# Calculated energy above the bulk and minimum direct gap of sheets that contain tellurium

For 17 sheets that contain tellurium, the table gives the energy above the bulk and minimum direct gap as calculated with PBE+D3(BJ) in Quantum ESPRESSO.

| crystal | form | energy above the bulk (J/m²) | minimum direct gap (eV) |
|---|---|---|---|
| GaInTeSe | 2 layers | 0.34 | 0.29 |
| Cu2TeSe2S2 | single layer | 0.36 | 0.29 |
| Sb4Te3S3 | 2 layers | 0.43 | 0.30 |
| InCuTe2 | 2 layers | 0.49 | 0.42 |
| Sb4Te3Se2S | 2 layers | 0.47 | 0.42 |
| Sb4Te3Se3 | single layer | 0.60 | 0.47 |
| Bi4Sb2Te9 | 2 layers | 0.46 | 0.52 |
| Bi4TeSe5 | 2 layers | 0.41 | 0.54 |
| In6Te3Se2S | 2 layers | 0.33 | 0.77 |
| InBi2SbTe6 | single layer | 0.47 | 0.91 |
| BiAsTe2Se | single layer | 0.49 | 0.97 |
| BiSb3Te4Se2 | single layer | 0.46 | 1.01 |
| BiTeCl | 2 layers | 0.36 | 1.11 |
| Bi2TeSeS | single layer | 0.44 | 1.14 |
| Ga2TeSe | single layer | 0.32 | 1.25 |
| Bi4Te5Se | single layer | 0.45 | 1.29 |
| GaTeCl | single layer | 0.26 | 2.43 |

Averaged over the 3 crystals that contain gallium, the minimum direct gap is 1.32 eV, compared with 0.73 eV for the rest. Across the table, the energy above the bulk does not follow the minimum direct gap in any clear way.